Each row is one of 9 crystals that contain antimony, and the columns give the minimum optical phonon frequency and mean nearest-neighbour distance. The numbers are calculated, using PET-MAD-S 1.6 as implemented in UPET.

\begin{tabular}{lrrr}
\hline
crystal & structure & min. optical phonon at Γ (cm⁻¹) & mean nearest-neighbour distance (Å) \\
\hline
SrHfBi2Sb2 & Aem2 & -120.3 & 3.068 \\
Ba3Mg2Hf3Sb10 & Amm2 & -53.7 & 2.977 \\
GaInSb2 & R-3m & 60.4 & 2.915 \\
LiAg2Sb & Heusler & 74.2 & 2.905 \\
SrHfCu2Sb4 & P4mm & 11.9 & 2.856 \\
GaIn3Ag3Sb & Pm & 34.2 & 2.807 \\
KYPt2Sb2 & Pmm2 & 33.9 & 2.800 \\
Ga2SbAsP2 & Imm2 & 15.6 & 2.450 \\
B5Sb2N3 & R3m & -33.9 & 1.791 \\
\hline
\end{tabular}

If you look for a relation between the minimum optical phonon frequency and the mean nearest-neighbour distance here, you won't find a clear one. The minimum optical phonon frequency spans from −120.3 cm⁻¹ for SrHfBi2Sb2 up to 74.2 cm⁻¹ for LiAg2Sb. The 3 crystals that contain hafnium have a mean minimum optical phonon frequency of −54.0 cm⁻¹. For the rest, the mean is 30.7 cm⁻¹.

If a frequency in this table comes out below zero, read it as an imaginary frequency. It shows that the structure would not stay in this form. These results say nothing about whether every crystal here can be made. Some are known only on paper.